Distance to the site's neighbours, density of states near the Fermi level and substitution energy of tungsten-doped crystals from calculation

The following table gives calculated values of distance to the site's neighbours, density of states near the Fermi level and substitution energy for 9 tungsten-doped crystals. The calculations were carried out in Quantum ESPRESSO 7.5 at the PBEsol level.

| crystal | crystal structure | defect | mean distance to neighbours (Å) | DOS within 0.4 eV of the Fermi level (states/eV per atom) | substitution energy (eV) |
|---|---|---|---|---|---|
| Zr3O | P6_322 | W-doped, cell of 24 atoms | 2.1684 | 0.66 | 1.9 |
| TiMoCN | P3m1 | W-doped, cell of 36 atoms | 2.1724 | 0.65 | 0.1 |
| ZrHfTiN3 | P3m1 | W-doped, cell of 24 atoms | 2.1866 | 0.34 | 3.3 |
| ZrTiN2 | P-6m2 | W-doped, cell of 36 atoms | 2.1563 | 0.33 | 2.7 |
| HfTa2NbN4 | P-6m2 | W-doped, cell of 32 atoms | 2.1970 | 0.24 | 3.1 |
| Hf2CN | R-3m | W-doped, cell of 28 atoms | 2.2565 | 0.22 | 2.8 |
| Hf3C2N | I4/mmm | W-doped, cell of 30 atoms | 2.2678 | 0.20 | 3.3 |
| TaNbAl6 | P4/mmm | W-doped, cell of 32 atoms | 2.7981 | 0.18 | 1.2 |
| TaNb2N3 | Amm2 | W-doped, cell of 30 atoms | 2.1878 | 0.09 | 1.6 |

The distance to the site's neighbours spans a range from 2.1563 Å for W-doped ZrTiN2 up to 2.7981 Å for W-doped TaNbAl6. Crystals with a higher density of states near the Fermi level tend to have a smaller distance to the site's neighbours, although the trend is not strict. One pair that departs from this trend is W-doped TiMoCN and W-doped ZrTiN2. Although the density of states near the Fermi level of W-doped TiMoCN is higher (0.65 states/eV per atom compared with 0.33 states/eV per atom), its distance to the site's neighbours of 2.1724 Å is larger than the 2.1563 Å found for W-doped ZrTiN2. A second departure from this tendency appears for W-doped Hf2CN and W-doped TaNb2N3: although W-doped Hf2CN has the higher density of states near the Fermi level (0.22 states/eV per atom against 0.09 states/eV per atom), its distance to the site's neighbours of 2.2565 Å is larger than the 2.1878 Å found for W-doped TaNb2N3. Averaged over the 3 crystals that contain niobium, the distance to the site's neighbours comes to 2.3943 Å, compared with 2.2013 Å for the others.

The defects are neutral, and their energies refer to atoms exchanged with the pure elements.